This table gives the maximum gap near the Fermi level and maximum atomic spin moment of 9 point defects in crystals that contain germanium. The figures were calculated, using PBE within CP2K. Before these calculations, the structures were relaxed using PBEsol, which is not the method used for the values here.

```
crystal	crystal structure	defect	max. gap near the Fermi level (eV)	max. spin moment of an atom (μB)
SiGe3O8	C2	6.25% Cl	1.821	0.6
K2GeAs2	Ibam	As vacancy, cell of 29 atoms	0.452	0.2
MnGeP2Se6	–	Se-on-P antisite, sheet, cell of 30 atoms	0.289	4.3
Zr3Ge3N8	R3	Ge vacancy, cell of 27 atoms	1.523	0.5
ZrHfTiGeO8	I-4	F interstitial, cell of 25 atoms	2.735	0.2
Si2GeN4	Pm	Sb-doped, cell of 28 atoms	1.731	0.5
Ge2SnN4	R3m	Al-doped, cell of 28 atoms	1.493	0.1
Ti2Pt2SiGe	P-4m2	Ti vacancy (site 1 of 2), −0.75% biaxial strain in the (001) plane, cell of 47 atoms	0.298	0.1
Si2GeO6	C2	Ge vacancy, cell of 35 atoms	3.217	0.9
```

The maximum atomic spin moment and the maximum gap near the Fermi level show no obvious connection across these crystals.